Calculated distance to the site's neighbours and maximum gap near the Fermi level of phosphorus-doped crystals

The table lists distance to the site's neighbours and maximum gap near the Fermi level for 15 phosphorus-doped crystals. All values were calculated with PBE in CP2K.

| crystal | crystal structure | defect | mean distance to neighbours (Å) | max. gap near the Fermi level (eV) |
|---|---|---|---|---|
| C | – | P-doped, sheet, cell of 32 atoms | 1.762 | 0.4 |
| PbSbS2Br | C2/m | P-doped, cell of 30 atoms | 2.783 | 0.8 |
| HgSe | P3_221 | P-doped, cell of 24 atoms | 2.469 | 0.6 |
| Si7Ge | P-43m | P-doped, cell of 64 atoms | 2.362 | 0.4 |
| Pb3SeS2 | I4/mmm | P-doped, cell of 30 atoms | 2.959 | 0.3 |
| PbTe | rock salt | P-doped, cell of 32 atoms | 3.032 | 0.7 |
| ZnCdSeS | Pmm2 | P-doped, cell of 32 atoms | 2.434 | 0.8 |
| Si2Ge | P-3m1 | P-doped, +1% biaxial strain in the (0001) plane, cell of 24 atoms | 2.395 | 0.5 |
| Si3Ge | Pmm2 | P-doped, +1% biaxial strain in the (100) plane, cell of 32 atoms | 2.364 | 0.4 |
| PbS | I4/mmm | P-doped, −0.5% biaxial strain in the (001) plane, cell of 32 atoms | 2.935 | 0.3 |
| SiGe | Cm | P-doped, cell of 36 atoms | 2.427 | 0.4 |
| Si | R-3m | P-doped, −2.4% biaxial strain in the (111) plane, cell of 32 atoms | 2.319 | 0.3 |
| TeSe5 | P1 | P-doped, cell of 30 atoms | 2.315 | 0.5 |
| Al5GaAs6 | Pmm2 | P-doped, cell of 24 atoms | 2.407 | 1.5 |
| Si5Ge | I-4m2 | P-doped, cell of 30 atoms | 2.389 | 0.7 |

Knowing the maximum gap near the Fermi level of a crystal here says little about its distance to the site's neighbours. The 4 crystals that contain lead have a mean distance to the site's neighbours of 2.927 Å, the others a mean of 2.331 Å. P-doped PbTe has the largest distance to the site's neighbours in the table, at 3.032 Å. P-doped C has the smallest, at 1.762 Å.